**Lattice parameter a and density in a set of crystals with the rock-salt structure that contain sulfur**

What follows is a table of lattice parameter a and density for 8 crystals with the rock-salt structure that contain sulfur, computed with CHGNet 0.3.0 in the chgnet package. Mean atomic mass in the table comes from the formula, not from the calculations.

| crystal | mean atomic mass (u) | a (Å) | density (g/cm³) |
|---|---|---|---|
| PbS | 119.6 | 6.011 | 7.32 |
| LaS | 85.5 | 5.877 | 5.59 |
| CdS | 72.2 | 5.503 | 5.76 |
| YS | 60.5 | 5.546 | 4.71 |
| SrS | 59.8 | 6.068 | 3.56 |
| NiS | 45.4 | 4.719 | 5.74 |
| MnS | 43.5 | 5.148 | 4.24 |
| ScS | 38.5 | 5.227 | 3.58 |

- For SrS the density is 3.56 g/cm³, the lowest in the set, whereas PbS reaches 7.32 g/cm³, the highest.
- By and large, the mean atomic mass is higher for crystals whose density is higher.
- NiS goes against this: its density is higher than that of YS (5.74 g/cm³ against 4.71 g/cm³), yet its mean atomic mass is lower, 45.4 u against 60.5 u.
- Although its atoms are heavier, YS is less dense than NiS, because they take up more room: 21.320 Å³ per atom against 13.138 Å³. Density is mean atomic mass over volume per atom, so the extra space outweighs the extra mass.
- Going down the group in ScS 3.58 g/cm³, YS 4.71 g/cm³, LaS 5.59 g/cm³, the density rises at every step.